Point defects in crystals that contain oxygen: calculated maximum shift of a host atom and maximum gap near the Fermi level

The maximum shift of a host atom and maximum gap near the Fermi level of 13 point defects in crystals that contain oxygen were determined by PBE calculations in VASP 6.6.1 and are presented below.

| crystal | crystal structure | defect | max. shift of a host atom (Å) | max. gap near the Fermi level (eV) |
|---|---|---|---|---|
| NbVO5 | Cc | O vacancy (site 4 of 5), cell of 27 atoms | 0.291 | 1.486 |
| MgO | zinc blende | H interstitial, cell of 33 atoms | 0.295 | 3.278 |
| ZrHf3O8 | Amm2 | Zr interstitial, cell of 25 atoms | 0.201 | 2.179 |
| LiO | P6_3/mmc | O vacancy, cell of 31 atoms | 0.196 | 2.206 |
| TiSi2O6 | C222 | O vacancy (next to 2 Si), cell of 35 atoms | 0.340 | 3.571 |
| MnAl2O4 | spinel | Al vacancy, cell of 27 atoms | 0.349 | 1.558 |
| Ba2ScTaO6 | Amm2 | Cu interstitial, cell of 31 atoms | 0.520 | 1.819 |
| MgZnO2 | Cm | Cu interstitial, cell of 33 atoms | 0.652 | 1.249 |
| BaTiO3 | P4mm | Ba interstitial, cell of 31 atoms | 1.224 | 2.055 |
| ZrSiO4 | I4_1/a | Si-on-Zr antisite, cell of 24 atoms | 0.366 | 3.051 |
| WO3 | Cmcm | O vacancy (next to 1 W), cell of 31 atoms | 0.376 | 1.233 |
| MgZn2O3 | P3m1 | Zn-on-Mg antisite (site 2 of 2), cell of 36 atoms | 0.050 | 1.120 |
| TaAlPb2O6 | P4/mmm | O vacancy (next to 2 Al), cell of 29 atoms | 0.250 | 1.220 |

The present results reveal no clear association between maximum shift of a host atom and maximum gap near the Fermi level. The largest maximum shift of a host atom in the table, 1.224 Å, belongs to the Ba interstitial in BaTiO3, and the smallest, 0.050 Å, to the Zn-on-Mg antisite in MgZn2O3.